The table below lists 9 point defects in crystals that contain lanthanum with their density of states near the Fermi level and outward shift of the neighbours. All of these values come from r2SCAN calculations run in VASP.

\begin{tabular}{lrrrr}
\hline
crystal & crystal structure & defect & DOS within 0.4 eV of the Fermi level (states/eV per atom) & mean outward shift of neighbours (Å) \\
\hline
LaB6 & Pm-3m & La vacancy, cell of 27 atoms & 0.1 & -0.010 \\
LaOs4As12 & Im-3 & As vacancy, cell of 33 atoms & 0.2 & 0.137 \\
La2BiO2 & I4/mmm & La vacancy, cell of 24 atoms & 0.2 & 0.179 \\
LaTlHg2 & Heusler & Tl-on-La antisite, cell of 32 atoms & 0.4 & -0.085 \\
La3InN & Pm-3m & La vacancy, cell of 39 atoms & 0.5 & 0.161 \\
LaCu5 & P6/mmm & Cu vacancy (6-fold site), cell of 35 atoms & 0.6 & 0.019 \\
CaLaCd2 & Heusler & La-on-Cd antisite, cell of 32 atoms & 0.8 & 0.129 \\
LaFeSi & P4/nmm & La vacancy, cell of 23 atoms & 0.8 & -0.014 \\
La3In & Cu3Au type & In vacancy, cell of 31 atoms & 1.3 & 0.055 \\
\hline
\end{tabular}

Sorting by outward shift of the neighbours tells you little about the density of states near the Fermi level. The two don't follow each other in any obvious way in this set. The outward shift of the neighbours is largest for the La vacancy in La2BiO2 (0.179 Å) and smallest for the Tl-on-La antisite in LaTlHg2 (-0.085 Å).